15 crystals of the NiAs type. Columns: lattice parameter c, formation energy and mean nearest-neighbour distance. Values calculated with PBE, run in VASP.

| crystal | c (Å) | formation energy (eV/atom) | mean nearest-neighbour distance (Å) |
|---|---|---|---|
| CdSb | 6.1063 | 0.1167 | 3.0577 |
| NiSe | 5.2204 | −0.2431 | 2.5044 |
| TiSe | 6.8195 | −1.0909 | 2.6090 |
| CuSe | 5.3182 | −0.0608 | 2.5992 |
| TiAs | 6.1254 | −0.9111 | 2.6110 |
| AuHg | 5.4920 | 0.0026 | 2.8399 |
| NiBi | 5.2611 | −0.0259 | 2.6892 |
| RuGe | 6.0661 | −0.1068 | 2.5078 |
| RhBi | 5.7199 | −0.1463 | 2.8041 |
| MoC | 5.7162 | −0.0337 | 2.2082 |
| NaBr | 7.5350 | −1.5904 | 3.0455 |
| TiP | 5.9921 | −1.1497 | 2.5140 |
| TiN | 5.1232 | −1.6296 | 2.1268 |
| LaBi | 8.1552 | −0.9367 | 3.3709 |
| FeO | 5.4440 | −0.8619 | 2.1589 |

Lattice parameter c versus formation energy: no discernible pattern. Crystals that contain titanium: 4, mean formation energy −1.1953 eV/atom. All others: mean −0.3533 eV/atom.